Formation energy and band gap of crystals of space group C2/m that contain selenium

Below you find the formation energy and band gap of 8 crystals of space group C2/m that contain selenium. None of these values were measured. They were calculated with r2SCAN in VASP. Not every crystal here has been made. Some exist only on paper, and calculations of this kind cannot tell us which ones can be.

| crystal | formation energy (eV/atom) | band gap (eV) |
|---|---|---|
| ZrTiSe4 | -1.258 | 0.27 |
| Ta3NbSe8 | -0.747 | 0.00 |
| ZrWSn2Se4S4 | -0.712 | 0.00 |
| Nb2Se5 | -0.554 | 0.00 |
| WSnTeSe3 | -0.261 | 0.00 |
| Ge5Se3S2 | -0.135 | 0.00 |
| Ge6Te2Se3S | -0.065 | 0.00 |
| AgPSe2 | -0.052 | 0.22 |

We looked for a connection between the formation energy and the band gap. In this table, none is clearly visible. Let us start with the formation energy. AgPSe2 has the highest formation energy in the table, at -0.052 eV/atom. ZrTiSe4 has the lowest, at -1.258 eV/atom.